The bulk modulus and volume per atom of crystals that contain cadmium, calculated

Calculated values of bulk modulus and volume per atom follow for 10 crystals that contain cadmium. Method: PET-MAD-S 1.6. Program: UPET 0.3.1. Mean atomic mass is taken from the formula rather than calculated.

<table>
<tr><th>crystal</th><th>structure</th><th>mean atomic mass (u)</th><th>bulk modulus (GPa)</th><th>volume per atom (Å³)</th></tr>
<tr><td>MgCdO2</td><td>P4/mmm</td><td>42.2</td><td>149.1</td><td>11.5</td></tr>
<tr><td>Mg4Cd5HgTe10</td><td>C222</td><td>106.8</td><td>37.0</td><td>34.6</td></tr>
<tr><td>Cd2As2O7</td><td>C2/m</td><td>44.2</td><td>104.2</td><td>13.7</td></tr>
<tr><td>ZnCdSn6Te8</td><td>I4/mmm</td><td>119.4</td><td>39.7</td><td>30.9</td></tr>
<tr><td>ZnCdTe2</td><td>R3m</td><td>108.2</td><td>41.9</td><td>31.7</td></tr>
<tr><td>Cd4Te2SeS</td><td>Pm</td><td>102.0</td><td>43.8</td><td>31.0</td></tr>
<tr><td>Cd2Hg2TeSeS2</td><td>Pm</td><td>112.1</td><td>48.4</td><td>28.9</td></tr>
<tr><td>MgZn4Cd3Se8</td><td>P3m1</td><td>78.4</td><td>52.9</td><td>25.4</td></tr>
<tr><td>Zn3Cd3Te4SeS</td><td>P1</td><td>96.2</td><td>45.5</td><td>29.0</td></tr>
<tr><td>Mg2Cd2HgSe5</td><td>P3m1</td><td>86.9</td><td>47.8</td><td>28.1</td></tr>
</table>

At the top of the range in bulk modulus stands MgCdO2, with 149.1 GPa. At the bottom stands Mg4Cd5HgTe10, with 37.0 GPa. Broadly, as the volume per atom rises here, the bulk modulus falls. ZnCdTe2 and ZnCdSn6Te8 are an exception. The volume per atom of ZnCdTe2, 31.7 Å³, exceeds that of ZnCdSn6Te8, 30.9 Å³, yet the bulk modulus of ZnCdTe2 is higher: 41.9 GPa against 39.7 GPa. Among the crystals, the 6 that contain tellurium average 42.7 GPa in bulk modulus. The others average 88.5 GPa. Some of these crystals exist only on paper. Calculations of this sort do not show whether they can all be made.